Below are formation energy, maximum atomic spin moment and volume per atom of 14 crystals of space group Cmcm, all computed with PBE+U in VASP 6.6.1.

```
crystal,formation energy (eV/atom),max. spin moment of an atom (μB),volume per atom (Å³)
Eu3GaCo3,-0.02,6.8,21.88
GdW2SiB,-0.24,6.9,17.22
Eu2Zn5Pb,-0.28,6.8,23.11
Eu2LuNi2P3,-0.97,6.7,19.14
K3Co2O4,-1.49,1.7,16.85
K2MnO3,-1.83,3.0,15.97
V2CuO5,-2.01,0.8,13.46
Sr3CrIr2O9,-2.23,2.8,12.86
FeWO3F2,-2.34,3.8,13.75
CsMnSnF7,-2.95,4.7,16.24
ZrFeAgF7,-3.06,3.8,14.56
CsTiCoF7,-3.18,2.8,15.91
KZrCoF7,-3.40,2.8,14.66
Gd3BrO4,-3.66,6.8,18.58
```

A larger volume per atom tends to go with a larger maximum atomic spin moment. K3Co2O4 and FeWO3F2 break the pattern. The volume per atom of K3Co2O4 is larger (16.85 Å³ against 13.75 Å³), but its maximum atomic spin moment is smaller (1.7 μB against 3.8 μB). Such calculations say nothing about whether every one of these crystals can be made, and some have been described only on paper.